### Calculated lattice parameter c, linear thermal expansion coefficient at 300 K and transverse speed of sound of crystals of the WC type

The table below gives the lattice parameter c, linear thermal expansion coefficient at 300 K and transverse speed of sound of 6 crystals of the WC type. All values were calculated with r2SCAN in VASP.

| crystal | c (Å) | linear thermal expansion at 300 K (×10⁻⁶/K) | transverse speed of sound (km/s) |
|---|---|---|---|
| MoC | 2.82 | 3.9 | 5.4 |
| MoP | 3.18 | 5.4 | 4.5 |
| VSe | 3.25 | 10.1 | 3.8 |
| TiSe | 3.38 | 9.7 | 3.8 |
| ZrSe | 3.63 | 7.9 | 3.3 |
| HfSe | 3.60 | 7.8 | 2.8 |

- No crystal in the table exceeds the transverse speed of sound of MoC, which is 5.4 km/s, and none falls below that of HfSe, which is 2.8 km/s.
- If one sorts the crystals by transverse speed of sound, the lattice parameter c mostly moves the other way: a higher transverse speed of sound tends to come with a smaller lattice parameter c.
- One exception is ZrSe. Its transverse speed of sound is higher than that of HfSe (3.3 km/s against 2.8 km/s), and still its lattice parameter c, at 3.63 Å, is larger than that of HfSe, at 3.60 Å.
- Along TiSe 3.8 km/s, ZrSe 3.3 km/s, HfSe 2.8 km/s, where only one element moves down its group, the transverse speed of sound falls step by step.